### Degree of spin polarisation near the Fermi level, density of states near the Fermi level and net spin moment per atom for a set of crystals that contain manganese

For 10 crystals that contain manganese, degree of spin polarisation near the Fermi level, density of states near the Fermi level and net spin moment per atom were calculated with vdW-DF-cx using SIESTA 5.4.2. The results are given below. All structures were first relaxed with PBEsol and then used as input. Mean atomic mass is given for reference and is fixed by the formula of each crystal. The results do not address whether each crystal can be made. Not all of them have been made, and some exist only on paper.

| crystal | degree of spin polarisation (%) | mean atomic mass (u) | DOS within 0.2 eV of the Fermi level (states/eV per atom) | net moment per atom (μB) |
|---|---|---|---|---|
| Mn2GaNi4Pb (R-3m) | 15.35 | 77.7 | 0.581 | 1.011 |
| Mn2CoGe (F-43m) | 96.11 | 60.4 | 0.832 | 0.750 |
| MnCu2SnS4 (I-42m) | 19.58 | 53.6 | 0.141 | 0.604 |
| MnFeBi2O6 (R3) | 97.15 | 62.5 | 0.405 | 0.700 |
| Mn2ZnO6 (P-31m) | 100.00 | 30.1 | 0.389 | 0.444 |
| Mn2FeNi3 (Pmmm) | 30.28 | 57.0 | 1.246 | 1.040 |
| MnCoIr (Imma) | 11.60 | 102.0 | 1.268 | 1.692 |
| HfMnGe (P-62m) | 22.79 | 102.0 | 0.927 | 0.654 |
| MnPtTe2 (Pmma) | 15.68 | 126.3 | 0.681 | 0.809 |
| Mn2GaInNi4 (R-3m) | 27.88 | 66.1 | 0.662 | 1.006 |

Crystals with a higher density of states near the Fermi level tend to have a larger net spin moment per atom as well. HfMnGe and Mn2GaNi4Pb do not follow this tendency. HfMnGe has the higher density of states near the Fermi level (0.927 states/eV per atom against 0.581 states/eV per atom), but its net spin moment per atom is smaller (0.654 μB against 1.011 μB). Mn2CoGe and Mn2GaInNi4 also depart from the tendency. Mn2CoGe has the higher density of states near the Fermi level, 0.832 states/eV per atom compared with 0.662 states/eV per atom, but its net spin moment per atom of 0.750 μB is smaller than the 1.006 μB of Mn2GaInNi4. Mn2FeNi3 and MnCoIr are nearly matched in density of states near the Fermi level, at 1.246 states/eV per atom and 1.268 states/eV per atom. Their net spin moment per atom values, 1.040 μB and 1.692 μB, are not. The highest density of states near the Fermi level in the table belongs to MnCoIr (1.268 states/eV per atom), the lowest to MnCu2SnS4 (0.141 states/eV per atom).